Calculations with RPBE in SIESTA 5.4.2 gave the minimum direct gaps shown here. The set covers 9 crystals that contain antimony. Geometry relaxation was done separately, using PBE. The mean atomic mass is not a calculated result. It follows from the formula.

| crystal | structure | mean atomic mass (u) | minimum direct gap (eV) |
|---|---|---|---|
| Li7SbO6 | R3 | 19.02 | 3.6 |
| ScPb2SbO6 | Imm2 | 67.71 | 2.9 |
| LaSbO3 | P2_1/m | 61.73 | 2.1 |
| Ca2TaSbO6 | I4/m | 47.89 | 1.7 |
| BaMnSbF | P4/nmm | 83.26 | 0.9 |
| Ba3SbN | P6_3/mmc | 109.55 | 0.8 |
| BaCdSbF | P4/nmm | 97.62 | 0.5 |
| Al2Ga2InSb5 | Cm | 91.70 | 0.4 |
| AlInSbAs | Pmm2 | 84.62 | 0.2 |

A larger minimum direct gap usually goes with a lower mean atomic mass in this table. Compare Ba3SbN and AlInSbAs. Ba3SbN has the larger minimum direct gap, 0.8 eV against 0.2 eV. Its mean atomic mass, 109.55 u, is still higher than the 84.62 u of AlInSbAs. The minimum direct gap is largest for Li7SbO6 and smallest for AlInSbAs. The two values are 3.6 eV and 0.2 eV. Mean minimum direct gap: 2.6 eV for the 4 crystals that contain oxygen, 0.6 eV for the others.